For 19 bromine-doped crystals, the substitution energy and distance to the site's neighbours were calculated with PET-OMat-S using UPET, and the results are given in the table.

| crystal | crystal structure | defect | substitution energy (eV) | mean distance to neighbours (Å) |
|---|---|---|---|---|
| CuAsS | Pnma | Br-doped, cell of 24 atoms | 0.651 | 2.64 |
| Mg2Zn2SeS3 | P3m1 | Br-doped, +1.6% biaxial strain in the (0001) plane, cell of 32 atoms | 0.815 | 2.72 |
| Ga4FeAgSe8 | C2 | Br-doped, cell of 28 atoms | −0.402 | 2.78 |
| Sc2Ge2S5 | – | Br-doped, sheet, cell of 36 atoms | −0.199 | 2.78 |
| CdCl2 | – | Br-doped, sheet, cell of 36 atoms | 0.386 | 2.80 |
| MgZnSe2 | P3m1 | Br-doped, cell of 36 atoms | 0.742 | 2.80 |
| PdSe2 | Pa-3 | Br-doped, cell of 24 atoms | 0.385 | 2.80 |
| MgCd2SeS2 | Cm | Br-doped, −2.4% biaxial strain in the (11-20) plane, cell of 24 atoms | 0.628 | 2.81 |
| ZnCdSe2 | P6_3mc | Br-doped, −1.5% biaxial strain in the (0001) plane, cell of 32 atoms | 0.506 | 2.81 |
| Ga2HgSe4 | I-4 | Br-doped, cell of 35 atoms | −0.119 | 2.81 |
| ZrHfTaS6 | – | Br-doped, sheet, cell of 27 atoms | −0.126 | 2.84 |
| HfTeSe | – | Br-doped, sheet, cell of 36 atoms | −0.953 | 2.85 |
| ScSe | I4/mmm | Br-doped, −1.6% biaxial strain in the (001) plane, cell of 32 atoms | 1.458 | 2.91 |
| BiSb3Te6 | – | Br-doped, sheet, cell of 20 atoms | −0.374 | 3.08 |
| GeBi2Te4 | – | Br-doped, sheet, cell of 28 atoms | −0.492 | 3.11 |
| La2Sb2TeS | P4/nmm | Br-doped, cell of 24 atoms | 0.303 | 3.12 |
| Bi2Sb2As2Te7Se2 | – | Br-doped, sheet, cell of 30 atoms | −0.459 | 3.21 |
| Ta4SeS | – | Br-doped, sheet, cell of 24 atoms | 1.130 | 3.23 |
| BaS | rock salt | Br-doped, cell of 32 atoms | 0.193 | 3.37 |

No clear relation between substitution energy and distance to the site's neighbours is apparent in this table. For the remaining crystals the mean distance to the site's neighbours is 2.88 Å, whereas for the 3 crystals that contain antimony it is 3.14 Å.

All defects considered are neutral. Their energies are given for atoms exchanged with the pure elements.